Here are the minimum direct gap, ionisation energy and electron affinity I calculated for 7 films that contain oxygen, using PBE+D4 as implemented in VASP 6.6.1. The crystal structures themselves had been relaxed beforehand with PBE.

```
crystal      crystal structure    film  minimum direct gap (eV)  ionisation energy (eV)  electron affinity (eV)
BaSrO2(110)             P4/mmm  10.9 Å                     1.92                    3.04                   1.117
Al2O3(100)                C2/m   5.8 Å                     4.26                    6.97                   2.749
LaBO3(010)              P2_1/m   5.1 Å                     3.64                    6.53                   2.939
MgSiO3(100)               C2/m  12.6 Å                     4.61                    7.70                   3.251
InHO2(100)              Pmn2_1  16.7 Å                     1.56                    6.41                   4.882
ZnO(10-10)            wurtzite  11.4 Å                     0.90                    5.81                   4.906
Ga2O3(100)                C2/m   6.1 Å                     2.05                    7.05                   5.019
```

No crystal in the table has an ionisation energy above that of MgSiO3(100), which is 7.70 eV, or below that of BaSrO2(110), which is 3.04 eV. The minimum direct gap and the ionisation energy broadly go together here, so that a larger minimum direct gap usually comes with a higher ionisation energy. An example that does not follow the pattern is BaSrO2(110), whose minimum direct gap of 1.92 eV exceeds the 1.56 eV of InHO2(100), while the ionisation energy of BaSrO2(110) (3.04 eV) is lower than that of InHO2(100) (6.41 eV).